Computed volume per atom and density for a set of crystals of two elements

For 11 crystals of two elements, the volume per atom and density given below were obtained from PBE calculations performed with VASP 6.6.1. Unlike the other columns, the mean atomic mass is determined by the formula alone and is not a result of the calculations.

| crystal | mean atomic mass (u) | volume per atom (Å³) | density (g/cm³) |
|---|---|---|---|
| Al3C2 (P-3m1) | 20.99 | 11.48 | 3.04 |
| Be3C2 (R-3c) | 10.21 | 7.10 | 2.39 |
| Al8H (P3m1) | 24.10 | 15.31 | 2.61 |
| GaSb (CsCl type) | 95.74 | 23.54 | 6.75 |
| Ca2Ir (antifluorite) | 90.79 | 27.33 | 5.52 |
| AlAs2 (P-4m2) | 58.94 | 21.00 | 4.66 |
| TiTa (P6/mmm) | 114.41 | 18.86 | 10.07 |
| SnS4 (Im-3m) | 49.39 | 23.21 | 3.53 |
| Ni3O (Pm-3n) | 48.02 | 10.74 | 7.42 |
| ZrSi2 (cubic Laves) | 49.13 | 15.54 | 5.25 |
| Ge2Sn (P6_3mc) | 87.99 | 23.54 | 6.21 |

- For most of the crystals, a larger volume per atom goes together with a higher mean atomic mass.
- One departure from the trend involves Ge2Sn and TiTa: Ge2Sn has the larger volume per atom of the two (23.54 Å³ versus 18.86 Å³) but the lower mean atomic mass (87.99 u versus 114.41 u).
- Among the crystals considered, Ca2Ir has the largest volume per atom (27.33 Å³) and Be3C2 the smallest (7.10 Å³).